For 7 crystals that contain silicon, the band gaps given below were calculated at the LDA level using GPAW with local orbitals. All calculations start from geometries previously relaxed with HSE06. The mean atomic mass is not a calculated result but follows directly from the chemical formula.

| crystal | structure | mean atomic mass (u) | band gap (eV) |
|---|---|---|---|
| SiC2N4 | Pn-3m | 15.45 | 4.229 |
| MgSiP2 | I-42d | 28.58 | 1.260 |
| ZnSiAs2 | I-42d | 60.83 | 0.945 |
| ZnSiSbAs | I2_12_12_1 | 72.54 | 0.274 |
| ZnSiSbAs | C2 | 72.54 | 0.231 |
| ZnSiSbAs | Pc | 72.54 | 0.429 |
| ZnSiSb2 | I-42d | 84.25 | 0.403 |

As a rule, though not without exception, the crystals with a larger band gap show a lower mean atomic mass. The tendency does not hold for ZnSiSb2 and ZnSiSbAs (C2). Although ZnSiSb2 has a larger band gap (0.403 eV, against 0.231 eV for ZnSiSbAs (C2)), its mean atomic mass of 84.25 u is higher than the 72.54 u of ZnSiSbAs (C2).